My calculations with Stillinger-Weber in LAMMPS gave the lattice parameter c, volume per atom and elastic constant C44 of the 6 crystals of space group I-42d shown in the table.

| crystal | c (Å) | volume per atom (Å³) | C44 (GPa) |
|---|---|---|---|
| ZnCdTe2 | 12.5898 | 31.1 | 25.1 |
| Cd2TeS | 12.1703 | 29.1 | 29.9 |
| Cd2SeS | 11.8680 | 26.2 | 40.8 |
| Zn2TeSe | 11.7319 | 25.6 | 38.6 |
| ZnCdSe2 | 11.7507 | 25.1 | 36.9 |
| CdZnS2 | 11.3658 | 22.2 | 38.7 |

In general I found that a larger volume per atom goes together with a larger lattice parameter c, but not in every case. For Zn2TeSe and ZnCdSe2, the relation is reversed. The volume per atom of Zn2TeSe is larger (25.6 Å³ against 25.1 Å³), but its lattice parameter c is smaller (11.7319 Å against 11.7507 Å). I split the table into the 3 crystals that contain tellurium and the rest. The first group has a mean volume per atom of 28.6 Å³, the second one of 24.5 Å³.